For 8 crystals that contain nitrogen, the table reports Fermi velocity and density of states near the Fermi level as obtained from calculations with PBE+SOC. These calculations were carried out in FLEUR. Before these calculations, all structures had been relaxed with PBE. The column of mean atomic masses is derived from the formulas, not from the calculations.

```
crystal	structure	mean Fermi velocity (×10⁵ m/s)	mean atomic mass (u)	DOS within 0.2 eV of the Fermi level (states/eV per atom)
ZrMoN2	P-3m1	3.4	53.8	0.33
TaMoN2	P-3m1	5.7	76.2	0.40
Zr2SN	P4/mmm	7.8	57.1	0.55
NbMoN2	P-3m1	5.8	54.2	0.40
WMoN2	P-3m1	7.0	77.0	0.45
TiMoN2	P-3m1	3.5	43.0	0.30
VMoN2	P-3m1	4.7	43.7	0.49
Hf2SN	P4/mmm	8.0	100.8	0.52
```

Of the crystals listed, Zr2SN has the highest density of states near the Fermi level, at 0.55 states/eV per atom. The lowest density of states near the Fermi level belongs to TiMoN2, at 0.30 states/eV per atom. The data show a tendency for the Fermi velocity and the density of states near the Fermi level to move together. A crystal with a higher Fermi velocity mostly has a higher density of states near the Fermi level. One exception concerns NbMoN2 and VMoN2. Of the two, NbMoN2 has the higher Fermi velocity, at 5.8 ×10⁵ m/s compared with 4.7 ×10⁵ m/s. Its density of states near the Fermi level of 0.40 states/eV per atom is nevertheless lower than the 0.49 states/eV per atom found for VMoN2.